The table below lists the density, density of states near the Fermi level, c-axis Drude plasma energy and volume per atom of 9 crystals of two elements, calculated with PBEsol in ABINIT.

| crystal | density (g/cm³) | DOS within 0.2 eV of the Fermi level (states/eV per atom) | c-axis Drude plasma energy (eV) | volume per atom (Å³) |
|---|---|---|---|---|
| TiH2 (I4/mmm) | 3.97 | 0.38 | 3.32 | 6.96 |
| ZrH2 (I4/mmm) | 5.78 | 0.19 | 3.88 | 8.93 |
| MoC (WC type) | 8.81 | 0.21 | 3.95 | 10.18 |
| HfH2 (I4/mmm) | 11.79 | 0.17 | 4.09 | 8.47 |
| ScB2 (P6/mmm) | 3.75 | 0.31 | 5.40 | 9.84 |
| VB2 (P6/mmm) | 5.23 | 0.39 | 6.71 | 7.68 |
| LiAg (WC type) | 6.04 | 0.33 | 6.78 | 15.77 |
| AlCu (R-3m) | 5.67 | 0.31 | 7.52 | 13.26 |
| AlNi (R-3m) | 5.84 | 0.39 | 7.90 | 12.19 |

A higher c-axis Drude plasma energy tends to come with a larger volume per atom in this table. VB2 and MoC go against this: VB2 has a c-axis Drude plasma energy of 6.71 eV and MoC one of 3.95 eV, but the volume per atom is 7.68 Å³ for VB2 and 10.18 Å³ for MoC, so that of VB2 is smaller. Likewise, AlNi does not follow the pattern relative to LiAg. Its c-axis Drude plasma energy is higher (7.90 eV, compared with 6.78 eV for LiAg), and yet its volume per atom of 12.19 Å³ is smaller than the value of 15.77 Å³ for LiAg.